## Ionisation energy and band gap of films that contain oxygen

Listed below are 12 films that contain oxygen with their ionisation energy and band gap, as calculated with MS2 in GPAW 26.7.0. Before these calculations, all structures had been relaxed using PBEsol.

| crystal | crystal structure | film | ionisation energy (eV) | band gap (eV) |
|---|---|---|---|---|
| Ti3Se2O4(001) | – | 7 Å, Se at the surface | 6.353 | 0.871 |
| ZnO(100) | P4_2/mnm | 11.0 Å | 5.687 | 0.987 |
| LaCuTeO(100) | P4/nmm | 8.3 Å | 3.106 | 1.198 |
| Ti3S2O4(001) | – | 7 Å, S at the surface | 7.103 | 1.369 |
| Al2Ga2GeO8(001) | C2/m | 7.6 Å | 6.912 | 1.640 |
| In2O3(0001) | R-3c | 9.7 Å | 6.597 | 1.677 |
| TiO2(001) | – | 7 Å, O at the surface | 6.276 | 1.925 |
| TiGeO4(001) | I4_1/a | 10.2 Å | 7.424 | 2.953 |
| AlGaO3(10-11) | R-3 | 8.1 Å | 7.417 | 3.122 |
| ZrTiO4(100) | C2/m | 12.1 Å | 7.486 | 3.472 |
| Sc2O3(100) | C2/m | 11.3 Å | 6.607 | 4.223 |
| SiO2(100) | rutile | 10.5 Å | 8.848 | 5.262 |

Of the crystals listed, SiO2(100) had the largest band gap, 5.262 eV, and Ti3Se2O4(001) had the smallest band gap, 0.871 eV. The crystals with the larger band gap generally also had the higher ionisation energy. The tendency did not hold for TiO2(001) and Ti3S2O4(001). With a larger band gap (1.925 eV against 1.369 eV), TiO2(001) nevertheless had the lower ionisation energy of the two (6.276 eV against 7.103 eV).